## Crystals of space group P3m1 that contain nitrogen: elastic constant C13, volume per atom and elastic constant C33

Below are calculated elastic constant C13, volume per atom and elastic constant C33 for 15 crystals of space group P3m1 that contain nitrogen. Method: PET-OMat-S, program: UPET 0.3.1.

| crystal | C13 (GPa) | volume per atom (Å³) | C33 (GPa) |
|---|---|---|---|
| TaWN | 263 | 12.832 | 388.2 |
| ZrW3N4 | 220 | 12.719 | 485.5 |
| ZrMo2CN2 | 215 | 10.940 | 370.2 |
| ZrWN | 161 | 14.035 | 393.6 |
| TiMoCN | 154 | 10.305 | 646.9 |
| Hf2TiCN2 | 140 | 11.306 | 434.4 |
| YAl2GaN4 | 102 | 12.688 | 267.2 |
| Al4PN3 | 91 | 12.628 | 288.2 |
| Al8P3N5 | 89 | 13.813 | 239.0 |
| YAlInN3 | 81 | 12.066 | 356.7 |
| Y3Sc2AlN6 | 80 | 12.595 | 365.7 |
| Al4In4AsN7 | 77 | 14.598 | 243.9 |
| Ga8P3N5 | 65 | 14.830 | 242.8 |
| AlB3P2N2 | 60 | 10.081 | 444.5 |
| La2AsN | 50 | 29.456 | 113.6 |

La2AsN has the largest volume per atom in the table at 29.456 Å³, and AlB3P2N2 the smallest at 10.081 Å³. As a rule, though with exceptions, the elastic constant C33 is lower where the volume per atom is larger. ZrW3N4 and ZrMo2CN2 go against this. ZrW3N4 has the larger volume per atom of the two (12.719 Å³ against 10.940 Å³), yet its elastic constant C33 is higher: 485.5 GPa against 370.2 GPa. Look at ZrW3N4 and YAl2GaN4: volume per atom of 12.719 Å³ and 12.688 Å³, nearly equal, elastic constant C33 of 485.5 GPa and 267.2 GPa, clearly not.

Calculations like these don't tell us whether all of these crystals can actually be made. Some of them exist only on paper.